The table below holds 13 crystals that contain silver. Its columns give the formation energy, density and mean nearest-neighbour distance. The values come from calculations with PET-MAD-S 1.6 in UPET. The mean atomic mass follows from the formula, not from the calculations.

```
crystal               formation energy (eV/atom)  mean atomic mass (u)  density (g/cm³)  mean nearest-neighbour distance (Å)
Al5Ag (C2/m)                              −0.002                  40.5            4.183                                 2.81
AgSiF6 (P-1)                              −2.571                  31.2            4.266                                 1.75
K2AgPdF6 (Fm-3m)                          −2.125                  40.6            4.267                                 2.27
AlAgSeS (I2_12_12_1)                      −0.834                  61.5            4.473                                 2.38
LaAl3Ag (I4mm)                            −0.473                  65.5            5.203                                 2.70
GaAgTe2 (P3m1)                            −0.250                 108.2            5.723                                 2.65
AgAuI2 (R3m)                              −0.215                 139.7            6.673                                 2.80
AlAg (Cmmm)                                0.021                  67.4            6.679                                 2.73
Ag2HN (R3m)                                0.643                  57.7            7.247                                 1.66
TiAgPdSi (F-43m)                          −0.236                  72.6            8.010                                 2.69
AgSiPb (P6_3/mmc)                          0.537                 114.4            8.668                                 2.91
TiInAgPd (F-43m)                          −0.181                  94.2            9.164                                 2.81
La3AgAu3Sn4 (Cm)                          −0.756                 144.6            9.541                                 2.91
```

Crystals with a higher density mostly have a higher mean atomic mass as well. This is a tendency, not a strict rule. An exception appears with Ag2HN and GaAgTe2. Of the two, Ag2HN has the higher density: 7.247 g/cm³ versus 5.723 g/cm³. Its mean atomic mass, however, is lower: 57.7 u versus 108.2 u. The less dense crystal here is GaAgTe2. This holds although its atoms are heavier. Its volume per atom is 31.391 Å³. For Ag2HN, the volume per atom is only 13.218 Å³. The extra room more than cancels the extra mass.